Calculated density and mean nearest-neighbour distance of crystals of space group I4/mmm

We calculated the density and mean nearest-neighbour distance of 6 crystals of space group I4/mmm with SCAN in VASP and list the results below. The column of mean atomic mass is fixed by the composition and does not depend on the calculations.

| crystal | density (g/cm³) | mean atomic mass (u) | mean nearest-neighbour distance (Å) |
|---|---|---|---|
| Sn4PbTe5 | 6.8 | 132 | 3.16 |
| Sn4PbSe5 | 6.5 | 108 | 2.97 |
| Sn4PbS5 | 5.6 | 84 | 2.84 |
| VMo4Si10 | 6.0 | 48 | 2.57 |
| YCo2Ge2 | 7.6 | 70 | 2.45 |
| Sr3Hf2O7 | 7.0 | 61 | 2.18 |

Ordered by mean nearest-neighbour distance, the crystals fall roughly into the same order of mean atomic mass. One departure from this trend concerns VMo4Si10 and YCo2Ge2. Although the mean nearest-neighbour distance of VMo4Si10 is larger (2.57 Å versus 2.45 Å), its mean atomic mass is lower (48 u versus 70 u). The mean nearest-neighbour distance increases steadily down the group in Sn4PbS5 2.84 Å, Sn4PbSe5 2.97 Å, Sn4PbTe5 3.16 Å.